# Films with (11-20) faces that contain aluminium: band gap, surface energy and density of states near the Fermi level

The table below lists 7 films with (11-20) faces that contain aluminium with their band gap, surface energy and density of states near the Fermi level. All values were calculated with LDA in CP2K 2026.2.

| crystal | crystal structure | film | band gap (eV) | surface energy (J/m²) | DOS within 0.2 eV of the Fermi level (states/eV per atom) |
|---|---|---|---|---|---|
| Al2CS(11-20) | R3m | 8.5 Å | 0.0 | 1.3 | 0.24 |
| AlCu(11-20) | R-3m | 9.6 Å | 0.0 | 1.4 | 0.36 |
| Al3CoCu(11-20) | P3m1 | 8.1 Å | 0.0 | 1.9 | 0.46 |
| Al(11-20) | hcp | 9.9 Å | 0.0 | 1.1 | 0.47 |
| LaAl2Ge2(11-20) | P-3m1 | 6.4 Å | 0.0 | 1.1 | 0.32 |
| AlBSb2(11-20) | R3m | 6.1 Å | 0.0 | 0.6 | 0.22 |
| AlNi(11-20) | R-3m | 8.1 Å | 0.0 | 2.1 | 0.58 |

On the whole, a higher surface energy goes with a higher density of states near the Fermi level in this table. Expect some exceptions. An example that breaks the pattern: AlCu(11-20) (surface energy 1.4 J/m², density of states near the Fermi level 0.36 states/eV per atom) and Al(11-20) (surface energy 1.1 J/m², density of states near the Fermi level 0.47 states/eV per atom). Although the surface energy of AlCu(11-20) is higher, its density of states near the Fermi level is lower. Among these crystals, AlNi(11-20) has the highest surface energy (2.1 J/m²) and AlBSb2(11-20) the lowest (0.6 J/m²).